What the table holds is the substitution energy and distance to the site's neighbours of 8 chromium-doped crystals, and every value comes from a MACE-MPA-0 calculation run in MACE 0.3.16.

| crystal | crystal structure | defect | substitution energy (eV) | mean distance to neighbours (Å) |
|---|---|---|---|---|
| TaSiC2 | P6_3mc | Cr-doped, cell of 32 atoms | 0.734 | 1.94 |
| MoN | WC type | Cr-doped, cell of 36 atoms | -0.044 | 2.13 |
| WN | WC type | Cr-doped, cell of 36 atoms | -0.709 | 2.15 |
| MnGaCo2 | Heusler | Cr-doped, cell of 32 atoms | 0.631 | 2.47 |
| FeNi2 | I4/mmm | Cr-doped, cell of 27 atoms | 0.285 | 2.51 |
| LaNi2As2 | P4/nmm | Cr-doped, cell of 30 atoms | 0.874 | 2.51 |
| WSi2 | I4/mmm | Cr-doped, −1.2% biaxial strain in the (001) plane, cell of 27 atoms | 0.284 | 2.57 |
| MnAu | CsCl type | Cr-doped, cell of 32 atoms | 0.479 | 2.81 |

Knowing the distance to the site's neighbours of one of these crystals wouldn't let us guess its substitution energy with any confidence. Similar distance to the site's neighbours doesn't mean similar substitution energy, as Cr-doped MoN (2.13 Å) and Cr-doped WN (2.15 Å) show with a substitution energy of -0.044 eV and -0.709 eV respectively. Nothing in the table has a substitution energy above that of Cr-doped LaNi2As2, 0.874 eV, or below that of Cr-doped WN, -0.709 eV.

The defects are neutral, and their energies are for atoms exchanged with the pure elements.